**Table of density of states near the Fermi level and defect formation energy for vanadium vacancies**

Calculations with PBE+D3(BJ), carried out in VASP, gave the density of states near the Fermi level and defect formation energy of 7 vanadium vacancies shown in the table.

| crystal | crystal structure | defect | DOS within 0.4 eV of the Fermi level (states/eV per atom) | defect formation energy (eV) |
|---|---|---|---|---|
| TaVSe4 | P-6m2 | V vacancy, cell of 23 atoms | 0.681 | 3.83 |
| VGaTe4 | P2/m | V vacancy, cell of 23 atoms | 0.674 | 2.06 |
| V2TeSeS2 | P3m1 | V vacancy (next to 6 S), cell of 35 atoms | 0.540 | 4.65 |
| VMoSe2S2 | P-6m2 | V vacancy, cell of 23 atoms | 0.467 | 5.41 |
| TiVS4 | P-3m1 | V vacancy, −2.4% biaxial strain in the (0001) plane, cell of 23 atoms | 0.426 | 4.97 |
| VMoSeS3 | P3m1 | V vacancy, cell of 23 atoms | 0.364 | 5.40 |
| VMoS4 | P-3m1 | V vacancy, cell of 47 atoms | 0.283 | 5.37 |

Of the crystals in the table, the V vacancy in TaVSe4 had the highest density of states near the Fermi level (0.681 states/eV per atom) and the V vacancy in VMoS4 the lowest density of states near the Fermi level (0.283 states/eV per atom). The defect formation energy tended to be lower where the density of states near the Fermi level was higher, with some exceptions. The trend was broken by the V vacancy in VMoSe2S2 and the V vacancy in VMoS4: although the density of states near the Fermi level was higher for the V vacancy in VMoSe2S2 (0.467 states/eV per atom) than for the V vacancy in VMoS4 (0.283 states/eV per atom), the defect formation energy of the V vacancy in VMoSe2S2 was higher, at 5.41 eV against 5.37 eV. Averaged over the 3 crystals that contain molybdenum, the density of states near the Fermi level was 0.371 states/eV per atom, whereas the average over the rest was 0.580 states/eV per atom. The defects carried no charge, and the pure elements served as the reference for exchanged atoms in their energies.